This report covers 21 crystals of two elements. Their density and volume per atom were obtained from PBE calculations carried out with the unnamed plane-wave code. We list the mean atomic mass as well, but it is fixed by the formula and not computed in these runs.

| crystal | structure | density (g/cm³) | mean atomic mass (u) | volume per atom (Å³) |
|---|---|---|---|---|
| CsLi2 | Pn-3m | 0.76 | 48.93 | 107.0 |
| Cs4Ti | P6/mmm | 2.17 | 115.90 | 88.9 |
| Ba3Hf | Cu3Au type | 5.63 | 147.62 | 43.6 |
| Ba3Ge | Cu3Au type | 5.02 | 121.16 | 40.1 |
| BeTe6 | P-4m2 | 5.86 | 110.66 | 31.4 |
| CdSe | Pmmm | 5.19 | 95.69 | 30.6 |
| Sc3Te2 | P4/mmm | 4.71 | 78.01 | 27.5 |
| GaSb2 | I4/mmm | 6.69 | 104.41 | 25.9 |
| Ga2As3 | Pm-3m | 4.96 | 72.84 | 24.4 |
| PtSe3 | P6_3/mmc | 7.51 | 108.00 | 23.9 |
| LuTa2 | P6/mmm | 13.71 | 178.96 | 21.7 |
| ZnS | P4_12_12 | 3.99 | 48.72 | 20.3 |
| CsRh3 | Cu3Au type | 10.11 | 110.41 | 18.1 |
| ScSi8 | P6/mmm | 2.83 | 29.96 | 17.6 |
| TaSi | P-3m1 | 10.15 | 104.52 | 17.1 |
| Al2O | antifluorite | 2.52 | 23.32 | 15.4 |
| Si2B3 | Pmmm | 1.92 | 17.72 | 15.3 |
| CaF2 | Pmc2_1 | 2.95 | 26.02 | 14.7 |
| Ti2Be | I4/mmm | 4.02 | 34.92 | 14.4 |
| CdF2 | Pnma | 6.41 | 50.14 | 13.0 |
| LiH2 | Fddd | 0.73 | 2.99 | 6.8 |

Sorted from the highest density to the lowest density, the list starts with LuTa2 at 13.71 g/cm³ and ends with LiH2 at 0.73 g/cm³. A higher mean atomic mass is usually found in the crystals with a higher density, although not in every case.

An example that breaks the trend is CdF2, which has a higher density than Cs4Ti (6.41 g/cm³ and 2.17 g/cm³) but a mean atomic mass that is lower (50.14 u and 115.90 u). The lower density of Cs4Ti comes from the space its atoms fill. At 88.9 Å³ per atom, against 13.0 Å³ for CdF2, this more than offsets their greater mass.